For this exercise we computed the maximum gap near the Fermi level and maximum atomic spin moment of 10 point defects in crystals that contain magnesium with SCAN, using VASP, and collected the results in the following table. The structures entering these calculations come from an earlier relaxation with PBE.

| crystal | crystal structure | defect | max. gap near the Fermi level (eV) | max. spin moment of an atom (μB) |
|---|---|---|---|---|
| Mg2GeSnO6 | R3 | Bi-doped, cell of 40 atoms | 1.583 | 0.177 |
| MgTe | wurtzite | Mg vacancy, cell of 35 atoms | 2.525 | 0.233 |
| Mg2SiSnN4 | C2 | Bi-doped, cell of 32 atoms | 1.163 | 0.241 |
| MgZnO2 | Cm | Mg vacancy, −2% biaxial strain in the (10-10) plane, cell of 31 atoms | 2.231 | 0.297 |
| Mg3TeSeS | P3m1 | Mg vacancy (next to 1 Se and 3 Te), cell of 53 atoms | 1.530 | 0.306 |
| Mg2TiO4 | Imma | Mg-on-Ti antisite, cell of 28 atoms | 2.749 | 0.307 |
| Mg4Si3SnN8 | C2 | Mg-on-Si antisite (site 2 of 2), cell of 32 atoms | 2.713 | 0.323 |
| SrMg2N2 | P-3m1 | C-doped, cell of 30 atoms | 1.595 | 0.325 |
| MgSiN2 | P3m1 | C-doped, cell of 36 atoms | 0.538 | 0.365 |
| MgSiO3 | C2/m | Ga-doped, cell of 30 atoms | 2.695 | 0.399 |

The maximum gap near the Fermi level is largest for the Mg-on-Ti antisite in Mg2TiO4, at 2.749 eV, and smallest for C-doped MgSiN2, at 0.538 eV. If you compare the maximum gap near the Fermi level with the maximum atomic spin moment, you will not find a consistent pattern in this table.

In maximum gap near the Fermi level, Bi-doped Mg2GeSnO6 and C-doped SrMg2N2 hardly differ (1.583 eV against 1.595 eV). In maximum atomic spin moment, however, they do: 0.177 μB for Bi-doped Mg2GeSnO6, 0.325 μB for C-doped SrMg2N2. The 4 crystals that contain nitrogen have a mean maximum gap near the Fermi level of 1.502 eV, while the others average 2.219 eV.